Below are the change in volume per atom, gap between filled and empty levels and distance to the site's neighbours of 12 point defects in crystals that contain oxygen. All values come from calculations with r2SCAN+D3(BJ) in the unnamed code.

| crystal | crystal structure | defect | change in volume (%) | gap between filled and empty levels (eV) | mean distance to neighbours (Å) |
|---|---|---|---|---|---|
| SnO2 | Pbcn | 12.5% F | 6.1 | 0.0 | 2.24 |
| K2TaSbO6 | Fm-3m | Cl-doped, cell of 40 atoms | 5.3 | 0.0 | 2.30 |
| Ti4Bi2O11 | C2/m | P-doped, cell of 34 atoms | 4.9 | 0.5 | 2.20 |
| MgZnCdO3 | P3m1 | Cl-doped, cell of 36 atoms | 3.1 | 0.0 | 2.54 |
| HfO2 | Pca2_1 | 12.5% Y | 2.7 | 0.0 | 2.29 |
| Ba2ScTaO6 | P4/mmm | Cl-doped, cell of 40 atoms | 2.7 | 0.0 | 2.42 |
| SiGeSn2O8 | Imm2 | Sb-doped, cell of 48 atoms | 1.1 | 0.0 | 2.00 |
| Ba2ZrO4 | I4/mmm | Cs-doped, cell of 35 atoms | 1.0 | 0.0 | 3.05 |
| AlGa3O6 | R3 | Zn-doped, cell of 40 atoms | 0.4 | 0.0 | 2.05 |
| GeO2 | P3_121 | N-doped, cell of 27 atoms | 0.3 | 2.1 | 1.83 |
| Ba3Nb2O8 | R-3m | Ta-doped, cell of 26 atoms | 0.1 | 5.3 | 1.85 |
| LaAlO3 | R-3c | Ca-doped, cell of 40 atoms | -0.7 | 0.0 | 2.68 |

With 3.05 Å, the distance to the site's neighbours of Cs-doped Ba2ZrO4 is the largest in the table. The distance to the site's neighbours of N-doped GeO2, 1.83 Å, is the smallest. As a tendency, a larger gap between filled and empty levels goes with a smaller distance to the site's neighbours. A few crystals may depart from it. The trend does not hold for P-doped Ti4Bi2O11 and Sb-doped SiGeSn2O8. Although P-doped Ti4Bi2O11 has the larger gap between filled and empty levels, 0.5 eV compared with 0.0 eV, its distance to the site's neighbours of 2.20 Å is larger than that of Sb-doped SiGeSn2O8, 2.00 Å.